A table of work function and density of states near the Fermi level for films with (10-10) faces

Here are the work function and density of states near the Fermi level I calculated for 12 films with (10-10) faces, using vdW-DF-cx as implemented in SIESTA 5.4.2. I should add that the structures used here had already been relaxed with PBEsol.

| crystal | crystal structure | film | work function (eV) | DOS within 0.2 eV of the Fermi level (states/eV per atom) |
|---|---|---|---|---|
| TiC(10-10) | P6_3/mmc | 6.2 Å | 3.454 | 0.16 |
| TaSiC2(10-10) | P6_3mc | 13.9 Å | 4.661 | 0.25 |
| Al3Pt2(10-10) | P-3m1 | 10.9 Å | 4.601 | 0.29 |
| CrAg2O2(10-10) | – | 10 Å, Ag at the surface | 4.428 | 0.30 |
| In3Ag2(10-10) | P-3m1 | 12.2 Å | 4.008 | 0.48 |
| Zr2HfN3(10-10) | P-3m1 | 5.5 Å | 3.389 | 0.48 |
| ZrTa2C3(10-10) | P-3m1 | 5.5 Å | 4.216 | 0.53 |
| CoCu2Au3Sn6(10-10) | P-3m1 | 3.6 Å | 4.376 | 0.68 |
| VMoC2(10-10) | R-3m | 3.5 Å | 4.254 | 0.75 |
| CaLi2(10-10) | P6_3/mmc | 5.3 Å | 1.897 | 0.76 |
| RhPb(10-10) | P6/mmm | 6.5 Å | 3.876 | 0.80 |
| Ni(10-10) | hcp | 4.2 Å | 4.893 | 2.02 |

Between the work function and the density of states near the Fermi level I can see no clear relation in this table. Of all the crystals in the table, Ni(10-10) has the highest density of states near the Fermi level, at 2.02 states/eV per atom, while TiC(10-10) has the lowest, at 0.16 states/eV per atom.